In this table, 14 crystals of space group Cm appear with their maximum zone-centre phonon frequency without LO shift, density, volume per atom and formation energy. None of the numbers were measured. All were calculated with MACE-MPA-0 in MACE 0.3.16.

| crystal | max. phonon at Γ, no LO shift (cm⁻¹) | density (g/cm³) | volume per atom (Å³) | formation energy (eV/atom) |
|---|---|---|---|---|
| Al2Ga3AsP4 | 419 | 3.6 | 21.3 | −0.4933 |
| Mg2ZnHgS4 | 351 | 4.3 | 21.6 | −0.8842 |
| YAl3Ga2N6 | 776 | 4.5 | 12.0 | −1.1424 |
| ZrSi3Ge2C2 | 689 | 4.8 | 15.0 | 0.0288 |
| AlGaInSb3 | 286 | 5.0 | 31.8 | −0.1436 |
| AlIn5As6 | 323 | 5.1 | 28.5 | −0.2736 |
| Ge13C3 | 497 | 5.5 | 18.4 | 0.3626 |
| GaInBiAs | 209 | 6.2 | 31.3 | −0.0918 |
| La4LuYO9 | 537 | 6.8 | 15.7 | −3.6021 |
| Nb4AsP3 | 293 | 7.0 | 16.0 | −0.8943 |
| Ce2TaPO8 | 770 | 7.0 | 12.2 | −2.9496 |
| VW2Si5Ge | 386 | 8.6 | 13.5 | −0.3108 |
| Ti2TaN3 | 552 | 8.7 | 10.2 | −1.3421 |
| Ta3W3C5 | 643 | 15.0 | 11.6 | −0.3251 |

At the top end of the maximum zone-centre phonon frequency without LO shift range stands YAl3Ga2N6 with 776 cm⁻¹. The bottom end is GaInBiAs with 209 cm⁻¹. A larger volume per atom usually comes with a lower maximum zone-centre phonon frequency without LO shift in this table, with some exceptions. One exception is Ce2TaPO8: its volume per atom is larger than that of Ti2TaN3 (12.2 Å³ against 10.2 Å³), yet its maximum zone-centre phonon frequency without LO shift is higher, at 770 cm⁻¹ against 552 cm⁻¹.